For this exercise we computed the ionisation energy, electron affinity and minimum direct gap of 19 films that contain gallium with MS2, using GPAW, and collected the results in the following table. All calculations start from structures that were relaxed with PBEsol in a previous step.

```
crystal,crystal structure,film,ionisation energy (eV),electron affinity (eV),minimum direct gap (eV)
GaCuSe2(110),I-42d,4.0 Å,5.6,3.55,2.128
GaAlAs2(010),Cm,4.0 Å,5.6,3.70,2.175
GaP(110),zinc blende,3.8 Å,5.8,3.73,2.427
Ga3SbAsP(11-20),P3m1,8.1 Å,5.1,4.08,1.385
GaAs(110),zinc blende,16.0 Å,5.1,4.08,1.224
AlGaAsP(010),Pmc2_1,13.6 Å,5.4,4.10,1.583
Ga2AsP(110),–,"8 Å, P at the surface",5.4,4.14,1.730
Ga3AsP2(100),I-4m2,7.8 Å,5.4,4.15,1.865
GaN(110),–,"11 Å, Ga at the surface",5.9,4.17,1.779
Ga2PN(11-20),R3m,7.0 Å,5.5,4.23,1.319
GaAlP2(11-20),R3m,7.7 Å,5.9,4.28,1.938
AlGaO3(10-11),R-3,8.1 Å,7.4,4.30,3.161
Al2GaP3(11-20),P3m1,7.7 Å,5.9,4.30,1.780
Ga3InP4(010),Cm,9.8 Å,5.5,4.33,1.596
AlGa2As2N(100),I-4m2,3.7 Å,5.0,4.36,0.630
Ga3As2N(11-20),P3m1,5.6 Å,5.2,4.44,0.876
Al4GaP5(100),I-4,8.6 Å,5.7,4.82,1.210
Ga5B2N7(110),–,"11 Å, B at the surface",6.4,4.83,1.810
Al2Ga2GeO8(001),C2/m,22.9 Å,6.9,5.12,1.819
```

Of all the crystals here, AlGaO3(10-11) has the highest ionisation energy (7.4 eV), while AlGa2As2N(100) has the lowest (5.0 eV). As a rule, though not without exceptions, the crystals whose minimum direct gap is larger are also those whose ionisation energy is higher. Not every pair follows the trend. Compare Ga2AsP(110) and Al4GaP5(100): the minimum direct gap is 1.730 eV for Ga2AsP(110) and 1.210 eV for Al4GaP5(100), while the ionisation energy is 5.4 eV and 5.7 eV, so here the ionisation energy is lower for the crystal whose minimum direct gap is larger. Likewise, the ionisation energy of GaAlAs2(010), 5.6 eV, is lower than that of Ga5B2N7(110), 6.4 eV, even though the minimum direct gap of GaAlAs2(010) is larger (2.175 eV versus 1.810 eV). For the 8 crystals in the table that contain arsenic, the ionisation energy averages 5.3 eV. The other crystals have a mean ionisation energy of 6.0 eV.